### Table of birefringence and Poisson's ratio for crystals of 5 elements

Calculated birefringence and Poisson's ratio are given for 9 crystals of 5 elements. The calculations used PBEsol and were run in VASP 6.6.1.

| crystal | structure | birefringence, extraordinary less ordinary index | Poisson's ratio |
|---|---|---|---|
| CaMgAlAgS4 | I-4 | -0.10 | 0.4048 |
| Mg3ZnSiGeO8 | P3m1 | -0.01 | 0.3358 |
| Na2InH4ClO4 | P4/nmm | -0.03 | 0.3179 |
| MgZnGeSnO6 | R3 | -0.08 | 0.3022 |
| YScAlInO6 | R3 | -0.07 | 0.2930 |
| CsRbNaYCl6 | F-43m | 0.00 | 0.2792 |
| BaTaAlPbO6 | F-43m | 0.00 | 0.2644 |
| BaSrHfTiO6 | I-4 | 0.01 | 0.2549 |
| SrLaTiAlO6 | F-43m | 0.00 | 0.2425 |

Crystals with a higher birefringence tend to have a lower Poisson's ratio, though not in every case. A counterexample is Mg3ZnSiGeO8 against MgZnGeSnO6: its birefringence is higher (-0.01 against -0.08), but its Poisson's ratio of 0.3358 is higher than the 0.3022 of MgZnGeSnO6.